Point defects in crystals that contain iron compared by density of states near the Fermi level, maximum atomic spin moment and defect formation energy

For 10 point defects in crystals that contain iron, the density of states near the Fermi level, maximum atomic spin moment and defect formation energy shown below come from calculations with PBEsol, run in VASP.

| crystal | crystal structure | defect | DOS within 0.4 eV of the Fermi level (states/eV per atom) | max. spin moment of an atom (μB) | defect formation energy (eV) |
|---|---|---|---|---|---|
| Li2FeNiO4 | I-4m2 | Ni-on-Fe antisite, cell of 32 atoms | 0.493 | 2.8 | 0.997 |
| Ba2NbFeO6 | P4/mmm | O vacancy (next to 2 Nb), cell of 29 atoms | 0.279 | 3.4 | 5.392 |
| Fe7Ni | Cmmm | Fe vacancy (site 4 of 4), cell of 31 atoms | 1.051 | 2.5 | 2.104 |
| FeCo3 | Cu3Au type | Co vacancy, cell of 31 atoms | 1.188 | 2.6 | 1.986 |
| Fe3N | P6_322 | Fe-on-N antisite, cell of 24 atoms | 1.061 | 2.0 | 4.942 |
| FeP | Pnma | C interstitial, cell of 33 atoms | 0.466 | 0.6 | 3.862 |
| Mn2Fe2Co | I4mm | Mn vacancy (next to 8 Fe), cell of 24 atoms | 1.273 | 2.5 | 2.324 |
| Li2FeCl4 | Cmmm | Fe-on-Li antisite, cell of 28 atoms | 0.448 | 3.4 | 3.463 |
| FeNiB | Ima2 | B vacancy, cell of 23 atoms | 0.838 | 2.2 | 1.439 |
| FeNi | P4/mmm | Ni-on-Fe antisite, cell of 32 atoms | 0.822 | 2.6 | 0.094 |

As for density of states near the Fermi level and defect formation energy, the table gives no sign that one tracks the other. Looking at defect formation energy alone, the O vacancy in Ba2NbFeO6 leads with 5.392 eV, and the Ni-on-Fe antisite in FeNi trails with 0.094 eV. Split the table in two. The 4 crystals that contain nickel average 1.159 eV in defect formation energy, the remainder 3.662 eV.

Each defect is neutral, and its energy assumes that atoms are exchanged with the pure elements.